## Crystals of space group R3: net spin moment per atom, density and volume per atom

Values of net spin moment per atom, density and volume per atom for 10 crystals of space group R3 are given below. They were calculated with Quantum ESPRESSO at the PBEsol level. The atomic mass column is taken from the formula. It was not calculated.

```json
[
  {"crystal": "AlFe3O6", "mean atomic mass (u)": 29.05, "net moment per atom (μB)": 0.5, "density (g/cm³)": 5.1, "volume per atom (Å³)": 9.4},
  {"crystal": "TiAlGa2O6", "mean atomic mass (u)": 31.03, "net moment per atom (μB)": 0.1, "density (g/cm³)": 5.3, "volume per atom (Å³)": 9.7},
  {"crystal": "GaFe3O6", "mean atomic mass (u)": 33.33, "net moment per atom (μB)": 0.5, "density (g/cm³)": 5.7, "volume per atom (Å³)": 9.7},
  {"crystal": "V2IrRuO6", "mean atomic mass (u)": 49.12, "net moment per atom (μB)": 0.3, "density (g/cm³)": 8.1, "volume per atom (Å³)": 10.0},
  {"crystal": "Cu2GeSnO6", "mean atomic mass (u)": 41.44, "net moment per atom (μB)": 0.2, "density (g/cm³)": 6.7, "volume per atom (Å³)": 10.3},
  {"crystal": "MnFeCo6Si8", "mean atomic mass (u)": 43.07, "net moment per atom (μB)": 0.1, "density (g/cm³)": 6.7, "volume per atom (Å³)": 10.7},
  {"crystal": "Ta2VMoO6", "mean atomic mass (u)": 60.48, "net moment per atom (μB)": 0.3, "density (g/cm³)": 9.4, "volume per atom (Å³)": 10.7},
  {"crystal": "ScTiAlBiO6", "mean atomic mass (u)": 42.48, "net moment per atom (μB)": 0.1, "density (g/cm³)": 6.2, "volume per atom (Å³)": 11.3},
  {"crystal": "GaCo4Ge3", "mean atomic mass (u)": 65.42, "net moment per atom (μB)": 0.1, "density (g/cm³)": 9.1, "volume per atom (Å³)": 11.9},
  {"crystal": "ScFeBi2O6", "mean atomic mass (u)": 61.48, "net moment per atom (μB)": 0.5, "density (g/cm³)": 7.9, "volume per atom (Å³)": 12.9}
]
```

For Ta2VMoO6 the density is 9.4 g/cm³, the highest value here. For AlFe3O6 it is 5.1 g/cm³, the lowest value. The mean atomic mass and the density tend to increase together in this table. An exception: ScTiAlBiO6 has a higher mean atomic mass than Cu2GeSnO6 (42.48 u against 41.44 u), yet its density of 6.2 g/cm³ is lower than the 6.7 g/cm³ of Cu2GeSnO6. ScTiAlBiO6 has the heavier atoms, yet it is less dense than Cu2GeSnO6. Its atoms take up more room: 11.3 Å³ per atom against 10.3 Å³. Density is the mean atomic mass divided by the volume per atom, so the larger volume outweighs the heavier atoms. The mean density is 5.5 g/cm³ for crystals that contain aluminium, of which there are 3. For the rest it is 7.7 g/cm³.

Some of these crystals exist only on paper. Calculations like these cannot show whether all of them can be made.